Table: densities of states near the Fermi level of crystals of space group P3m1

Below: densities of states near the Fermi level for 17 crystals of space group P3m1, as calculated with rSCAN in GPAW. Geometry: relaxed with PBE prior to the calculations recorded here. Mean atomic masses were taken from the formulas, not from the calculations.

| crystal | mean atomic mass (u) | DOS within 0.2 eV of the Fermi level (states/eV per atom) |
|---|---|---|
| Ge3Sn4Pb | 112 | 0.127 |
| CoNiCu2 | 61 | 0.712 |
| Ga2AsN | 57 | 0.115 |
| Ga4Sb3As | 90 | 0.026 |
| Ge7Pb | 89 | 0.115 |
| W3MoN4 | 88 | 0.632 |
| TaGe3Sn4 | 109 | 0.562 |
| Ga2PN | 46 | 0.064 |
| Si3Ge4Pb | 73 | 0.133 |
| AlInSbP | 74 | 0.037 |
| Si3Ge4Sn | 62 | 0.069 |
| SiSn | 73 | 0.148 |
| AlInBiP | 95 | 0.197 |
| RuW3N4 | 89 | 0.602 |
| Li2ZnSi3 | 27 | 0.178 |
| AlGaAsN | 46 | 0.124 |
| SiC | 20 | 0.253 |

Of the crystals in the table, CoNiCu2 had the highest density of states near the Fermi level (0.712 states/eV per atom) and Ga4Sb3As the lowest density of states near the Fermi level (0.026 states/eV per atom). No clear tendency linked the mean atomic mass to the density of states near the Fermi level among these crystals. The 4 crystals that contain gallium had a mean density of states near the Fermi level of 0.082 states/eV per atom. The others had a mean of 0.290 states/eV per atom.